# Net spin moments per atom of crystals that contain copper

We begin with a table of 7 crystals that contain copper and their net spin moments per atom. The values come from calculations with SCAN, carried out in VASP. These calculations start from structures that had been relaxed with PBEsol, not with the method used for the values themselves. The mean atomic mass in the table is not a result of the calculations. It follows directly from the formula.

```
crystal             mean atomic mass (u)  net moment per atom (μB)
Mg2Cu3O5 (I-4m2)                    31.9                      0.30
Eu2CuAgAs2 (P-6m2)                 104.2                      2.33
MgCuO2 (P-4m2)                      30.0                      0.26
GaInCuO4 (R3m)                      44.6                      0.15
CoCu (P4/nmm)                       61.2                      0.89
Eu2CuAgSb2 (P-6m2)                 119.8                      2.34
Eu2CuAgP2 (P-6m2)                   89.5                      2.34
```

Consider Eu2CuAgP2 2.34 μB, Eu2CuAgAs2 2.33 μB, Eu2CuAgSb2 2.34 μB. One element is replaced by the next one down the same group, yet the net spin moment per atom shows no steady trend along the way. If we compare the mean atomic mass with the net spin moment per atom, we see a general tendency for a higher mean atomic mass to come with a larger net spin moment per atom. Eu2CuAgAs2 and Eu2CuAgP2 are one example that goes against this tendency. Eu2CuAgAs2 has the higher mean atomic mass (104.2 u against 89.5 u), but its net spin moment per atom is smaller: 2.33 μB against 2.34 μB.

It should be kept in mind that these calculations say nothing about whether every crystal here can be made. Some are known only as calculated structures.